We look at 6 selenium-doped crystals that contain phosphorus in this table. The columns hold the distance to the site's neighbours, maximum gap near the Fermi level and change in volume per atom. Every value was calculated with tblite 0.8.0 using GFN1-xTB.

| crystal | crystal structure | defect | mean distance to neighbours (Å) | max. gap near the Fermi level (eV) | change in volume (%) |
|---|---|---|---|---|---|
| BP | zinc blende | Se-doped, cell of 54 atoms | 2.1050 | 1.86 | 0.873 |
| B5As2P3 | Imm2 | Se-doped, cell of 30 atoms | 2.1234 | 1.77 | 1.513 |
| B4P3N | P-43m | Se-doped, cell of 32 atoms | 2.0368 | 1.70 | 1.043 |
| B3As2P | Imm2 | Se-doped, cell of 30 atoms | 2.0797 | 1.62 | 0.236 |
| B6AsP5 | Cm | Se-doped, cell of 24 atoms | 2.1109 | 1.38 | 2.077 |
| GaB4P5 | Cm | Se-doped, cell of 30 atoms | 2.2140 | 0.52 | 1.841 |

Start with the extremes. Se-doped GaB4P5 has the largest distance to the site's neighbours in the table, at 2.2140 Å. Se-doped B4P3N has the smallest, at 2.0368 Å. There is a trend here. As the change in volume per atom goes up, the distance to the site's neighbours tends to go up too. Expect some exceptions. Not every pair follows the trend. For Se-doped B4P3N the change in volume per atom is 1.043 % and the distance to the site's neighbours is 2.0368 Å. For Se-doped BP they are 0.873 % and 2.1050 Å. So Se-doped B4P3N has the larger change in volume per atom, but its distance to the site's neighbours is smaller.